## Work function and surface energy for films with (100) faces: calculated values

Listed below are 14 films with (100) faces with their work function and surface energy. All values were calculated with r2SCAN in the unnamed plane-wave code.

```
crystal,crystal structure,film,work function (eV),surface energy (J/m²)
SrCu2O3(100),Cmmm,5.9 Å,3.97,1.03
LuC2(100),I4/mmm,3.5 Å,3.73,1.17
LaRhSi3(100),I4mm,12.7 Å,3.86,1.21
NiPtGe(100),Pmmn,7.0 Å,4.85,1.28
ZnGaCuIr(100),I-4m2,7.6 Å,4.49,1.59
Ni3Sn(100),Pmmn,6.3 Å,4.80,1.59
LuNi2Ge2(100),I4/mmm,6.0 Å,4.43,1.71
CoNi2Si6(100),I4/mmm,5.7 Å,5.07,1.73
Zr2Au(100),I4/mmm,6.6 Å,3.44,1.81
V2In(100),I4/mmm,6.3 Å,3.60,2.20
HfNi2Si2(100),I4/mmm,3.7 Å,4.48,2.23
TiSi(100),Pnma,9.8 Å,2.92,2.47
TaNb3V2C6(100),C2/m,9.2 Å,4.08,3.07
IrRu2(100),Immm,9.5 Å,4.63,3.18
```

The work function is largest for CoNi2Si6(100) (5.07 eV) and smallest for TiSi(100) (2.92 eV). No clear tendency is found when the work function is compared with the surface energy in this set.